### Calculated Poisson's ratio, bulk modulus and elastic constant C44 for crystals of space group I-42m

Entries: 9 crystals of space group I-42m. Columns: Poisson's ratio, bulk modulus and elastic constant C44, as calculated with MACE-MPA-0 in MACE.

| crystal | Poisson's ratio | bulk modulus (GPa) | C44 (GPa) |
|---|---|---|---|
| Li2HgSiSe4 | 0.2932 | 31.1 | 17.6 |
| GaCu2BS4 | 0.3265 | 89.2 | 48.7 |
| In2CdGeAs4 | 0.3291 | 52.2 | 28.9 |
| In2CdGeP4 | 0.3296 | 66.6 | 34.5 |
| In2CdGeSb4 | 0.3314 | 42.4 | 22.2 |
| Mg2InCuS4 | 0.3333 | 59.0 | 31.3 |
| Cu2HgSiSe4 | 0.3398 | 57.0 | 29.1 |
| Mg2InAgS4 | 0.3653 | 52.5 | 25.9 |
| In2CdGeBi4 | 0.3844 | 31.5 | 10.0 |

The bulk modulus and the elastic constant C44 tend to rise together, with some exceptions. The comparison between Mg2InAgS4 and In2CdGeAs4 breaks the pattern. The bulk modulus is 52.5 GPa for Mg2InAgS4 and 52.2 GPa for In2CdGeAs4, but the elastic constant C44 of Mg2InAgS4, 25.9 GPa, is lower than the 28.9 GPa found for In2CdGeAs4.

Averaged over the 3 crystals that contain copper, the bulk modulus is 68.4 GPa, against 46.0 GPa for the remaining ones. The bulk modulus spans 31.1 GPa (Li2HgSiSe4) to 89.2 GPa (GaCu2BS4). Replacing one element by the next one down its group lowers the bulk modulus at every step: In2CdGeP4 66.6 GPa, In2CdGeAs4 52.2 GPa, In2CdGeSb4 42.4 GPa, In2CdGeBi4 31.5 GPa.